Using PBE in CP2K, the maximum gap near the Fermi level and defect formation energy were calculated for 7 zirconium vacancies, and these values make up the table below.

| crystal | crystal structure | defect | max. gap near the Fermi level (eV) | defect formation energy (eV) |
|---|---|---|---|---|
| Zr2HfSnS8 | C2/m | Zr vacancy, cell of 23 atoms | 0.2 | 6.5 |
| Zr2HfS6 | – | Zr vacancy, sheet, cell of 26 atoms | 1.4 | 7.1 |
| ZrSO | P4/nmm | Zr vacancy, cell of 23 atoms | 1.5 | 10.3 |
| Zr2HfTiO8 | I-4 | Zr vacancy (4-fold site), cell of 23 atoms | 3.0 | 13.8 |
| ZrHf3O8 | P-4m2 | Zr vacancy, cell of 47 atoms | 3.6 | 15.8 |
| ZrHfO4 | Pc | Zr vacancy, cell of 23 atoms | 4.3 | 16.6 |
| ZrO2 | Pbcn | Zr vacancy, cell of 23 atoms | 3.6 | 16.6 |

The maximum gap near the Fermi level ranges from 0.2 eV for the Zr vacancy in Zr2HfSnS8, which has the smallest maximum gap near the Fermi level, up to 4.3 eV for the Zr vacancy in ZrHfO4, which has the largest maximum gap near the Fermi level. In most cases, the crystals with a larger maximum gap near the Fermi level are also the ones whose defect formation energy is higher, so the two properties tend to rise together.

The defects are taken to be neutral, and their energies are given for atoms exchanged with the pure elements.